# On the lattice parameters a of crystals of space group Pmm2 that contain sulfur

The table below lists the lattice parameters a of 12 crystals of space group Pmm2 that contain sulfur, which I calculated with PBE+D3(BJ) in VASP. The column with the mean atomic mass needs no calculation, since the formula already fixes it.

\begin{tabular}{lrr}
\hline
crystal & a (Å) & mean atomic mass (u) \\
\hline
V2WMoS8 & 3.14 & 53.18 \\
W3MoSe4S4 & 3.21 & 90.97 \\
NbReSn2S8 & 3.38 & 64.42 \\
GaAuSeS & 4.00 & 94.43 \\
ZrW3S8 & 3.23 & 74.94 \\
TiReWMoS8 & 3.16 & 64.20 \\
NbW3S8 & 3.19 & 75.08 \\
Ti2ReMoS8 & 3.18 & 52.86 \\
InAuSeS & 4.20 & 105.71 \\
AlAuSeS & 3.91 & 83.75 \\
TiVWMoS8 & 3.17 & 52.92 \\
TaReW2S8 & 3.20 & 82.61 \\
\hline
\end{tabular}

The lattice parameter a ranges from 3.14 Å for V2WMoS8 up to 4.20 Å for InAuSeS. As a rough rule, the higher the mean atomic mass, the larger the lattice parameter a, with some exceptions. Compare TaReW2S8 and NbReSn2S8. The mean atomic mass is 82.61 u for TaReW2S8 and 64.42 u for NbReSn2S8, the lattice parameter a 3.20 Å and 3.38 Å. Here the crystal with the higher mean atomic mass has the smaller lattice parameter a, contrary to the trend. Likewise, V2WMoS8 has a higher mean atomic mass than Ti2ReMoS8, at 53.18 u compared with 52.86 u, while its lattice parameter a, 3.14 Å, is smaller than that of Ti2ReMoS8, which is 3.18 Å. I find a rise in lattice parameter a at each step of AlAuSeS 3.91 Å, GaAuSeS 4.00 Å, InAuSeS 4.20 Å, where one element is replaced by the one below it in the group.